For 13 crystals of two elements, the table gives density of states near the Fermi level and Fermi velocity. The values come from LDA calculations that I run in VASP. Before these calculations, PBE serves to relax the crystal structures. I include the mean atomic mass for comparison, but it comes straight from the formula, not from the calculations.

| crystal | DOS within 0.2 eV of the Fermi level (states/eV per atom) | mean Fermi velocity (×10⁵ m/s) | mean atomic mass (u) |
|---|---|---|---|
| TiH2 (I4/mmm) | 0.43 | 2.20 | 16.63 |
| NaHg2 (P6/mmm) | 0.34 | 9.51 | 141.39 |
| LaGa2 (P6/mmm) | 0.56 | 4.62 | 92.79 |
| TiSi (Cmmm) | 0.60 | 4.23 | 37.98 |
| Li3Ga (Fm-3m) | 0.41 | 7.92 | 22.64 |
| MoP (WC type) | 0.41 | 5.99 | 63.46 |
| TiMo (Cmmm) | 1.22 | 4.42 | 71.91 |
| Nb2C (CdI2 type) | 0.50 | 2.98 | 65.94 |
| Cr2Al (I4/mmm) | 0.90 | 2.58 | 43.66 |
| Al3Co (P4/mmm) | 0.46 | 5.73 | 34.97 |
| Al3In (I4/mmm) | 0.42 | 14.10 | 48.94 |
| AlCu (R-3m) | 0.33 | 9.56 | 45.26 |
| TaMn (Cmmm) | 1.12 | 3.61 | 117.94 |

On the whole, the Fermi velocity falls as the density of states near the Fermi level rises: where the density of states near the Fermi level is higher, the Fermi velocity tends to be lower. TiMo and TiH2 go against this: TiMo has the higher density of states near the Fermi level (1.22 states/eV per atom against 0.43 states/eV per atom), yet its Fermi velocity is higher, 4.42 ×10⁵ m/s against 2.20 ×10⁵ m/s. The crystals that contain titanium (3 of them) have a mean Fermi velocity of 3.62 ×10⁵ m/s, the others one of 6.66 ×10⁵ m/s. The Fermi velocity is highest for Al3In, at 14.10 ×10⁵ m/s, and lowest for TiH2, at 2.20 ×10⁵ m/s.